This section reports the density and mean nearest-neighbour distance of 11 crystals of space group P-3m1. The values were calculated with VASP, using PBE. Unlike the other columns, the mean atomic mass is obtained directly from the composition. A slight overestimate of the volume is usual for PBE, and the densities are correspondingly slightly too low.

| crystal | mean atomic mass (u) | density (g/cm³) | mean nearest-neighbour distance (Å) |
|---|---|---|---|
| PdRu | 103.75 | 11.890 | 2.6918 |
| Bi2Te | 181.85 | 8.515 | 3.1416 |
| Lu2ScZn9 | 81.94 | 7.556 | 2.9021 |
| BaAu2SnO4 | 89.25 | 7.467 | 2.0980 |
| Nb4V2C3 | 56.62 | 7.158 | 2.1318 |
| Ge3SnSb4 | 102.95 | 6.537 | 2.9416 |
| La3Ti2AlO9 | 45.56 | 6.324 | 2.0851 |
| LaLuSc2O6 | 49.98 | 5.777 | 2.1271 |
| MgPb2Br6 | 102.01 | 5.307 | 2.9189 |
| Te2SeO9 | 39.85 | 4.856 | 1.8679 |
| CaBe2As2 | 41.59 | 3.869 | 2.4585 |

When the crystals are compared in pairs, the one with the higher mean atomic mass usually also has the larger mean nearest-neighbour distance. A counterexample is BaAu2SnO4, whose mean atomic mass (89.25 u) is higher than that of CaBe2As2 (41.59 u) but whose mean nearest-neighbour distance (2.0980 Å) is smaller than the value for CaBe2As2 (2.4585 Å). Of the crystals listed, Bi2Te has the largest mean nearest-neighbour distance, 3.1416 Å, and Te2SeO9 has the smallest mean nearest-neighbour distance, 1.8679 Å.